For 9 crystals that contain oxygen, the degree of spin polarisation near the Fermi level and density of states near the Fermi level were calculated with r2SCAN+rVV10, using VASP 6.6.1, and the results are collected in the table. The structures used here had been relaxed beforehand with a different method, PBEsol.

```
crystal,structure,degree of spin polarisation (%),DOS within 0.2 eV of the Fermi level (states/eV per atom)
La2CrNiO6,R-3,100.00,0.5
Sr2TaRuO6,C2/m,99.85,0.3
CoO,rock salt,98.79,1.8
SrCaCr2O5,Pmmm,85.46,0.5
TiIn3O6,R3,74.67,0.3
SrRu2PbO6,I-42m,72.81,0.3
Sr2TiFeO6,P4/mmm,68.57,0.1
La2AlFeO6,P4/mmm,53.75,0.2
SrFeCO2,P4/mmm,13.65,0.2
```

No crystal here exceeds La2CrNiO6 in degree of spin polarisation near the Fermi level, which reaches 100.00 %, and none falls below SrFeCO2, which comes to 13.65 %. The degree of spin polarisation near the Fermi level and the density of states near the Fermi level move mostly in the same direction: a higher degree of spin polarisation near the Fermi level usually goes with a higher density of states near the Fermi level.

The tendency does not hold for Sr2TaRuO6 compared with SrCaCr2O5. With 99.85 % its degree of spin polarisation near the Fermi level is higher than the 85.46 % of SrCaCr2O5, while its density of states near the Fermi level of 0.3 states/eV per atom is lower than 0.5 states/eV per atom. For the 3 crystals that contain iron, the degree of spin polarisation near the Fermi level averages 45.32 %. The others average 88.60 %.